Table of mean nearest-neighbour distance, longitudinal speed of sound, maximum zone-centre phonon frequency without LO shift and shear modulus: crystals that contain fluorine

For 16 crystals that contain fluorine, the mean nearest-neighbour distance, longitudinal speed of sound, maximum zone-centre phonon frequency without LO shift and shear modulus were calculated with PBE using VASP, and the table gives the results.

```
crystal          structure  mean nearest-neighbour distance (Å)  longitudinal speed of sound (km/s)  max. phonon at Γ, no LO shift (cm⁻¹)  shear modulus (GPa)
Rb2SiF6              Fm-3m                                 2.02                               2.971                                   691                  7.9
Rb2SnF6              P-3m1                                 2.23                               2.918                                   523                  9.6
KAgSiF6              F-43m                                 1.94                               3.998                                   667                  9.8
Hg2SnF6              P-31m                                 2.37                               3.240                                   297                 12.7
LiAgF2                P3m1                                 1.95                               3.690                                   525                 13.9
Li4FeF7              F-43m                                 1.86                               5.647                                   641                 16.9
KNaGeF6              F-43m                                 2.01                               4.380                                   582                 17.3
Ag2F             CdI2 type                                 2.50                               3.517                                   232                 17.6
SrCdF4              P4/mmm                                 2.43                               4.604                                   363                 20.8
KCdF3     cubic perovskite                                 2.42                               4.644                                   405                 20.9
NaMnF3    cubic perovskite                                 2.27                               5.551                                   411                 21.7
RbCdF3    cubic perovskite                                 2.44                               4.290                                   382                 22.8
CaLiInF6             P-31c                                 2.11                               4.959                                   502                 25.7
NiF2                rutile                                 2.03                               5.940                                   487                 40.7
RbMgF3    cubic perovskite                                 2.23                               5.513                                   366                 41.2
HfNF                   P-1                                 2.07                               4.411                                   849                 44.0
```

HfNF has the highest maximum zone-centre phonon frequency without LO shift, 849 cm⁻¹, while Ag2F has the lowest, 232 cm⁻¹. As the mean nearest-neighbour distance increases, the maximum zone-centre phonon frequency without LO shift mostly decreases. Compare HfNF with LiAgF2: the mean nearest-neighbour distance is 2.07 Å against 1.95 Å, while the maximum zone-centre phonon frequency without LO shift is 849 cm⁻¹ against 525 cm⁻¹, so HfNF has the higher maximum zone-centre phonon frequency without LO shift despite the larger mean nearest-neighbour distance.